Table of point defects in crystals that contain gold with density of states near the Fermi level, distance to the site's neighbours and change in volume per atom

This table covers 9 point defects in crystals that contain gold. For each crystal it gives the density of states near the Fermi level, distance to the site's neighbours and change in volume per atom. The values come from calculations with HSE06 in the unnamed plane-wave code.

```
crystal      crystal structure                      defect  DOS within 0.4 eV of the Fermi level (states/eV per atom)  mean distance to neighbours (Å)  change in volume (%)
Nb3Au2                  I4/mmm  Ti-doped, cell of 25 atoms                                                       0.52                           3.0191                -0.290
TiAu                    P4/nmm                    6.25% Ag                                                       0.38                           2.9827                 0.002
NbAu2                   P6/mmm  Mo-doped, cell of 27 atoms                                                       0.30                           2.9596                -0.339
Ag3Au                   I4/mmm  Hg-doped, cell of 32 atoms                                                       0.23                           2.9524                 0.663
Au5Sn                      R32  Rh-doped, cell of 24 atoms                                                       0.30                           2.8863                -2.182
Zn5Au                    P-62m                    6.67% Al                                                       0.18                           2.7959                 1.583
CuAu                    P4/mmm  Co-doped, cell of 32 atoms                                                       0.25                           2.7704                 0.360
Cu3Au               Cu3Au type  In-doped, cell of 32 atoms                                                       0.24                           2.7031                 0.837
Sr2AlGa3Au4               C222  Pd-doped, cell of 30 atoms                                                       0.39                           2.5434                -0.463
```

Crystals with a larger change in volume per atom mostly have a lower density of states near the Fermi level. An exception is Ti-doped Nb3Au2. Its change in volume per atom of -0.290 % is larger than the -2.182 % of Rh-doped Au5Sn. Its density of states near the Fermi level of 0.52 states/eV per atom is higher than the 0.30 states/eV per atom of Rh-doped Au5Sn. No crystal in the table has a density of states near the Fermi level above that of Ti-doped Nb3Au2, which is 0.52 states/eV per atom. No crystal has one below that of Zn5Au with 6.67% Al, which is 0.18 states/eV per atom.